Values of effective electron mass and effective hole mass for 8 crystals of two elements are given below. They were computed with GPAW using PBE. Before the property calculations, each structure was relaxed with rev-vdW-DF2. The mean atomic mass is not a calculated result. It follows from the chemical formula.

```
crystal            mean atomic mass (u)  electron mass (mₑ)  hole mass (mₑ)
GeF2 (P2_12_12_1)                 36.88                 1.2             2.4
Ge2O3 (Cmcm)                      38.65                 0.8             1.7
MoSe2 (P6_3/mmc)                  84.63                 0.6             1.0
SnO (Pmn2_1)                      67.35                 0.3             0.9
PbI2 (R-3m)                      153.67                 0.3             0.8
GeO (Pmn2_1)                      44.31                 0.4             0.5
WTe2 (P6_3/mmc)                  146.35                 0.4             0.5
SnSe (Pnma)                       98.84                 0.2             0.2
```

Effective electron mass and effective hole mass tend to rise together across the table. GeO and SnO do not follow this tendency. The effective electron mass of GeO is larger (0.4 mₑ vs. 0.3 mₑ), yet its effective hole mass is smaller than that of SnO (0.5 mₑ vs. 0.9 mₑ). For the 3 entries that contain germanium, the mean effective hole mass is 1.5 mₑ. It is 0.7 mₑ for all other entries. Of all entries, GeF2 has the largest effective hole mass, at 2.4 mₑ, and SnSe the smallest, at 0.2 mₑ.